The table gives the density of states near the Fermi level and formation energy calculated for 14 crystals of three elements. The calculations were performed with Quantum ESPRESSO at the PBEsol level. The mean atomic mass was obtained from the formula and not from the calculations.

| crystal | structure | DOS within 0.2 eV of the Fermi level (states/eV per atom) | mean atomic mass (u) | formation energy (eV/atom) |
|---|---|---|---|---|
| NiIr2Ru | P3m1 | 1.19 | 136 | 0.073 |
| Si5Sn2Pb | Cmm2 | 0.09 | 73 | 0.230 |
| GeSn2C7 | Imm2 | 0.14 | 39 | 0.996 |
| SrAl2In2 | Imm2 | 0.25 | 74 | -0.242 |
| TaNb3N4 | C2/m | 0.42 | 64 | -1.193 |
| AlPtRu | Cmcm | 0.86 | 108 | -0.447 |
| Ti4Cu3Ir | P4/mmm | 1.18 | 72 | -0.284 |
| FeNi2Pt | Cmmm | 1.02 | 92 | -0.088 |
| Si3Sn2Pb3 | R3m | 0.42 | 118 | 0.263 |
| Zr5Al2C3 | R-3m | 0.30 | 55 | -0.777 |
| TaCuS3 | Amm2 | 0.41 | 68 | -0.510 |
| PdPtSi | P-62m | 0.18 | 110 | -0.768 |
| ZnCd2N2 | I4/mmm | 0.10 | 64 | 0.405 |
| Co3NiSi4 | R3 | 0.39 | 43 | -0.663 |

When the density of states near the Fermi level is compared with the formation energy, no clear pattern emerges. For the 3 crystals that contain tin, the formation energy averages 0.496 eV/atom, against -0.409 eV/atom for all other entries.